### Calculated formation energy, volume per atom and density of crystals of three elements

Calculations with PBE+D3(BJ), carried out in the unnamed plane-wave code, provide the formation energy, volume per atom and density of the 10 crystals of three elements listed in the table below. The mean atomic mass listed in the table is not a result of the calculations but follows directly from the chemical formula.

```
crystal   structure  formation energy (eV/atom)  volume per atom (Å³)  density (g/cm³)  mean atomic mass (u)
Bi4Te2Se       R-3m                     -0.2181                  32.4             8.55                167.16
HfPtTe4        P2/m                     -0.4674                  27.1             9.04                147.33
PtSnTe4        C2/m                     -0.2443                  27.3             8.37                137.36
MoTeSe          R3m                     -0.4515                  21.8             7.69                100.84
Sn2TeSe3       P3m1                     -0.1531                  26.5             6.29                100.32
WSeS         P6_3mc                     -0.7559                  18.6             8.80                 98.29
CrMoSe6          Pm                      0.0464                  26.5             4.87                 77.72
TaAlF5         Immm                     -2.3928                  13.5             5.31                 43.27
GaCuO2         I4mm                     -0.7978                  13.0             5.27                 41.32
LiSbO2         P3m1                     -1.4099                  15.0             4.46                 40.17
```

The density ranges from 4.46 g/cm³ for LiSbO2 to 9.04 g/cm³ for HfPtTe4. The density and the mean atomic mass tend to increase together: crystals with a higher density mostly show a higher mean atomic mass.

The tendency does not hold for WSeS and PtSnTe4. The density is 8.80 g/cm³ for WSeS and 8.37 g/cm³ for PtSnTe4, but the mean atomic mass of WSeS, 98.29 u, is lower than the 137.36 u of PtSnTe4. Although the atoms of PtSnTe4 are heavier, it is the less dense of the two. This is because they occupy more space, with a volume per atom of 27.3 Å³ against 18.6 Å³ for WSeS. Since density is the mean atomic mass divided by the volume per atom, the additional volume more than compensates for the greater mass. Averaged over the 5 crystals that contain tellurium, the density is 7.99 g/cm³. For the others, the mean is 5.74 g/cm³.